Calculations with PBE+D3(BJ) in SIESTA give the maximum gap near the Fermi level and maximum atomic spin moment listed below for 9 point defects in crystals that contain aluminium. The crystal structures had been relaxed with PBEsol before these calculations.

```
crystal   crystal structure                                      defect  max. gap near the Fermi level (eV)  max. spin moment of an atom (μB)
Al4SiO8                C2/m  Al vacancy (4-fold site), cell of 25 atoms                               4.483                              0.63
AlH6ClO4               C2/c                  Se-doped, cell of 48 atoms                               3.871                              0.83
AlB2N3                I-4m2                  Cd-doped, cell of 30 atoms                               2.904                              0.14
Al3InO6                  R3                  Sn-doped, cell of 40 atoms                               2.811                              0.31
AlBN2                  P3m1   N vacancy (next to 1 B), cell of 35 atoms                               2.642                              0.34
AlGa5N6                  Cm  Ga vacancy (site 2 of 5), cell of 35 atoms                               1.641                              0.55
Al2GaN3                P3m1  Al vacancy (site 1 of 2), cell of 23 atoms                               1.515                              0.61
Al2TeSe                   –                             11.1% As, sheet                               1.256                              0.40
AlGa2N3               I-4m2                  Ge-doped, cell of 30 atoms                               1.070                              0.35
```

There is no clear tendency linking the maximum atomic spin moment to the maximum gap near the Fermi level here. The maximum gap near the Fermi level ranges from 1.070 eV for Ge-doped AlGa2N3 to 4.483 eV for the Al vacancy in Al4SiO8. The 3 crystals that contain oxygen have a mean maximum gap near the Fermi level of 3.722 eV, while the others have a mean of 1.838 eV.